### Reading a table of minimum direct gap, transverse speed of sound, elastic constant C33 and longitudinal speed of sound for crystals of three elements

We calculated the minimum direct gap, transverse speed of sound, elastic constant C33 and longitudinal speed of sound of 8 crystals of three elements with r2SCAN+rVV10, running the calculations in VASP 6.6.1. The table gathers the results.

| crystal | structure | minimum direct gap (eV) | transverse speed of sound (km/s) | C33 (GPa) | longitudinal speed of sound (km/s) |
|---|---|---|---|---|---|
| Ge3Te2Se | P3m1 | 0.7 | 2.130 | 38 | 3.53 |
| In3AsP2 | P3m1 | 0.6 | 2.530 | 128 | 4.68 |
| Ga3As2P | I-4m2 | 1.4 | 3.186 | 125 | 5.42 |
| BAsO4 | I-4 | 5.8 | 3.504 | 123 | 5.70 |
| PbAs2O6 | P-31m | 3.3 | 3.099 | 161 | 5.76 |
| Ga3AsP2 | P3m1 | 1.7 | 3.444 | 176 | 5.86 |
| BPO4 | I-4 | 8.5 | 4.829 | 182 | 7.38 |
| ZrGeO4 | I-4m2 | 4.0 | 3.407 | 279 | 7.38 |

As a rough rule, crystals with a higher longitudinal speed of sound also tend to have a higher elastic constant C33. The trend breaks for BAsO4 and In3AsP2: BAsO4 has a higher longitudinal speed of sound (5.70 km/s, against 4.68 km/s for In3AsP2), but the elastic constant C33 of BAsO4 is lower, at 123 GPa against 128 GPa. If we take only the crystals that contain oxygen, there are 4 of them, and their mean elastic constant C33 is 186 GPa. The remaining ones come to 117 GPa.